### Crystals that contain arsenic compared by elastic constant C12, elastic constant C44, mean nearest-neighbour distance and elastic constant C11

Using PET-MAD-S 1.6 in UPET, we computed the elastic constant C12, elastic constant C44, mean nearest-neighbour distance and elastic constant C11 of 13 crystals that contain arsenic. The table summarizes what came out.

| crystal | structure | C12 (GPa) | C44 (GPa) | mean nearest-neighbour distance (Å) | C11 (GPa) |
|---|---|---|---|---|---|
| Mg2AsI | R3m | 28.54 | 3.72 | 2.60 | 55 |
| K2AuAsCl6 | Fm-3m | 35.56 | 9.22 | 2.73 | 32 |
| CaInAs | P6_3/mmc | 69.43 | 13.52 | 3.05 | 46 |
| In6AsP5 | P3m1 | 44.19 | 25.21 | 2.56 | 108 |
| Ga4In2Sb4AsP | P3m1 | 33.16 | 26.36 | 2.56 | 98 |
| Al7Sb5As2 | R3m | 34.98 | 27.96 | 2.58 | 98 |
| MgGa2As2 | R-3m | 37.90 | 31.63 | 2.54 | 118 |
| AlGaIn2Sb2As2 | P-4m2 | 23.22 | 35.29 | 2.61 | 95 |
| Ga6SbAs3N2 | P3m1 | 64.82 | 35.86 | 2.22 | 114 |
| CdGeAs2 | I-42d | 49.65 | 38.99 | 2.50 | 92 |
| GaBSbAs | R3m | 39.61 | 50.27 | 2.22 | 165 |
| Al2Ga4As3N3 | P3m1 | 54.18 | 51.75 | 2.09 | 169 |
| Al5As2P3 | I-4m2 | 26.07 | 57.99 | 2.40 | 141 |

The table shows an inverse tendency between mean nearest-neighbour distance and elastic constant C11. A larger mean nearest-neighbour distance mostly comes with a lower elastic constant C11. In6AsP5 and CdGeAs2 go against this tendency. The mean nearest-neighbour distance of In6AsP5 (2.56 Å) is larger than that of CdGeAs2 (2.50 Å), yet its elastic constant C11 (108 GPa) is higher than the elastic constant C11 of CdGeAs2 (92 GPa). The mean nearest-neighbour distance spans a range from 2.09 Å for Al2Ga4As3N3 up to 3.05 Å for CaInAs.

These results do not establish that each crystal can be made. Some of them exist only as calculated structures.